Notes on crystals that contain oxygen: band gaps

We look at 12 crystals that contain oxygen in this table. The band gaps were calculated with PBE, using VASP. Before these calculations, the structures had been relaxed with PBEsol. The mean atomic mass is not a calculated result. It follows from the formula.

```
crystal     structure  mean atomic mass (u)  band gap (eV)
Tl3Cu5O4           C2                 82.91          0.842
Ca4BiSbO         I4mm                 72.44          0.829
Ba3Hf2SnO9      P-3m1                 68.78          4.331
YAgW2O8          C2/m                 57.70          2.930
YTaO4            Imm2                 55.64          4.455
Cd2AgH3O       P4/mmm                 50.24          0.000
Sr2ZrRuO6        I4/m                 46.35          0.000
Nb2O2F3          C2/c                 39.26          0.000
MgZnCuO3         P3m1                 33.54          0.000
ZrSiO4         I4_1/a                 30.55          4.347
TiO2             C2/c                 26.62          3.564
Li4Fe3CoO8       R-3m                 23.89          0.000
```

The band gap and the mean atomic mass do not follow each other in any clear way in this set. Here is a pair with almost the same band gap: Ba3Hf2SnO9 at 4.331 eV, ZrSiO4 at 4.347 eV. The mean atomic mass tells them apart. It is 68.78 u for Ba3Hf2SnO9 and 30.55 u for ZrSiO4. Measured band gaps are usually larger than those calculated with PBE.